Calculated volume per atom, minimum direct gap and minimum optical phonon frequency of crystals of space group Pmmm

With PBEsol in the unnamed plane-wave code, the volume per atom, minimum direct gap and minimum optical phonon frequency were calculated for 8 crystals of space group Pmmm, and the table collects the results.

| crystal | volume per atom (Å³) | minimum direct gap (eV) | min. optical phonon at Γ (cm⁻¹) |
|---|---|---|---|
| Cs2Pb2I3Br3 | 44.676 | 1.11 | -25.24 |
| Ca3SnSe4 | 25.807 | 1.35 | 61.37 |
| Ca3GeSe4 | 24.527 | 1.39 | -86.69 |
| BaSrZrTiO6 | 13.233 | 2.42 | -276.73 |
| BaSrHfTiO6 | 13.117 | 2.50 | -263.46 |
| Y3Sc4InN8 | 12.597 | 0.18 | -92.63 |
| Hf3GeO8 | 11.805 | 1.58 | 55.12 |
| GeSn3O8 | 11.519 | 0.75 | 84.54 |

The values of volume per atom and minimum optical phonon frequency in the table appear unrelated.

Imaginary phonon frequencies are listed in the table as negative values. Where they occur, the structure is not stable in the given form.